Results for crystals with the Heusler structure that contain nickel: lattice parameter a and Fermi velocity

This entry records lattice parameter a and Fermi velocity of 10 crystals with the Heusler structure that contain nickel. The values were calculated with LDA, using VASP.

```
crystal,a (Å),mean Fermi velocity (×10⁵ m/s)
TiNi2B,5.427,2.6
TiNi2Pt,5.826,2.7
ZrTiNi2,6.091,3.2
ScNi2Sb,6.114,3.8
Al2NiRu,5.798,4.6
Ni2PdSn,5.958,6.0
NiAu2Sn,6.364,6.5
Ni2CuSn,5.843,6.5
ZnNi2Ge,5.677,6.7
LiGa2Ni,5.751,10.1
```

The highest Fermi velocity was found for LiGa2Ni, at 10.1 ×10⁵ m/s. The lowest Fermi velocity was that of TiNi2B, at 2.6 ×10⁵ m/s. In this set, lattice parameter a and Fermi velocity appeared unrelated. Crystals that contain titanium, 3 in all, averaged 2.8 ×10⁵ m/s in Fermi velocity, against 6.3 ×10⁵ m/s for the remaining ones.